We calculated the density, band gap and mean nearest-neighbour distance of 11 crystals that contain oxygen with RPBE, using SIESTA 5.4.2, and collect the results here. The mean atomic mass is not a result of the calculations. It follows directly from the formula.

| crystal | structure | density (g/cm³) | band gap (eV) | mean atomic mass (u) | mean nearest-neighbour distance (Å) |
|---|---|---|---|---|---|
| BaSnO3 | cubic perovskite | 6.6 | 0.0 | 60.8 | 2.298 |
| HfTiO4 | I-4m2 | 6.1 | 2.2 | 48.4 | 2.012 |
| SrZrO3 | I4/mcm | 5.2 | 3.5 | 45.4 | 2.226 |
| W2MoO9 | P-3m1 | 5.9 | 0.2 | 50.6 | 1.920 |
| SnSiO4 | Cmmm | 5.5 | 1.2 | 35.1 | 1.872 |
| Ba3Ti2NbO9 | Cmmm | 6.0 | 0.0 | 49.6 | 2.200 |
| ZnSeO4 | Cmcm | 4.3 | 1.4 | 34.7 | 1.793 |
| HfTi3O8 | Immm | 5.5 | 1.9 | 37.5 | 1.984 |
| MgZn3O4 | Pm-3m | 5.7 | 1.2 | 35.6 | 2.180 |
| ZrHfO4 | P-4m2 | 7.8 | 4.2 | 55.6 | 2.079 |
| LaLuCl2O2 | Imma | 6.0 | 4.6 | 69.5 | 2.557 |

Of all the crystals listed, ZrHfO4 has the highest density (7.8 g/cm³) and ZnSeO4 the lowest (4.3 g/cm³). Crystals with a higher density mostly have a higher mean atomic mass as well, though the trend is not strict.

The trend does not hold for HfTiO4 and W2MoO9. With 6.1 g/cm³ against 5.9 g/cm³, HfTiO4 has the higher density, and still its mean atomic mass, at 48.4 u, is lower than that of W2MoO9, at 50.6 u. MgZn3O4 and SrZrO3 also go against the tendency. The density of MgZn3O4 is higher (5.7 g/cm³ against 5.2 g/cm³), but its mean atomic mass (35.6 u) is lower than that of SrZrO3 (45.4 u). For SrZrO3 the atoms are heavier than for MgZn3O4, but the volume per atom is larger as well, 14.514 Å³ against 10.356 Å³. This extra room is what makes SrZrO3 the less dense crystal. The 3 crystals that contain hafnium have a mean density of 6.5 g/cm³, and the others one of 5.7 g/cm³.